The table lists the mean nearest-neighbour distance, net spin moment per atom and density of states near the Fermi level of 17 films with (110) faces that contain nickel. All values were calculated with PBE in Quantum ESPRESSO 7.5.

| crystal | crystal structure | film | mean nearest-neighbour distance (Å) | net moment per atom (μB) | DOS within 0.2 eV of the Fermi level (states/eV per atom) |
|---|---|---|---|---|---|
| CoNiPt2(110) | Pmmm | 6.5 Å | 2.6043 | 0.93 | 1.34 |
| MnGaNiAg(110) | P4mm | 6.1 Å | 2.5268 | 0.96 | 0.68 |
| Fe2NiPt(110) | Pmmm | 8.6 Å | 2.5135 | 1.72 | 0.89 |
| MnInNi2(110) | Heusler | 4.3 Å | 2.5096 | 1.16 | 0.67 |
| FeNi(110) | P4/mmm | 5.3 Å | 2.4813 | 1.74 | 1.02 |
| CoNi2Cu3(110) | Pmmm | 6.2 Å | 2.4768 | 0.48 | 0.96 |
| MnNi2Ge(110) | Heusler | 6.2 Å | 2.4606 | 1.10 | 0.60 |
| NiCu(110) | CsCl type | 8.0 Å | 2.4515 | 0.16 | 1.40 |
| MnNi(110) | CsCl type | 4.1 Å | 2.4471 | 2.26 | 0.62 |
| Fe3Ni2(110) | I4/mmm | 3.5 Å | 2.4309 | 2.05 | 1.08 |
| MnNi2(110) | I4/mmm | 3.7 Å | 2.4008 | 1.75 | 1.19 |
| MnNiAs(110) | half-Heusler | 8.0 Å | 2.3966 | 1.33 | 0.41 |
| Fe2Co2NiPt(110) | P4/mmm | 4.1 Å | 2.3819 | 1.83 | 0.75 |
| Fe2CoNi(110) | P4/mmm | 4.1 Å | 2.3786 | 2.07 | 0.72 |
| NiMoSi(110) | half-Heusler | 9.9 Å | 2.3782 | 0.31 | 1.08 |
| Fe3Co2Ni(110) | P4/mmm | 4.1 Å | 2.3727 | 2.14 | 0.69 |
| BeFeNi2(110) | P4/mmm | 7.2 Å | 2.2896 | 0.82 | 0.78 |

The largest mean nearest-neighbour distance belongs to CoNiPt2(110) (2.6043 Å). The smallest mean nearest-neighbour distance belongs to BeFeNi2(110) (2.2896 Å). The net spin moment per atom does not follow the mean nearest-neighbour distance in any clear way in these data. FeNi(110) and CoNi2Cu3(110) are close in mean nearest-neighbour distance, with 2.4813 Å and 2.4768 Å. Still, their values of net spin moment per atom are far apart, 1.74 μB and 0.48 μB.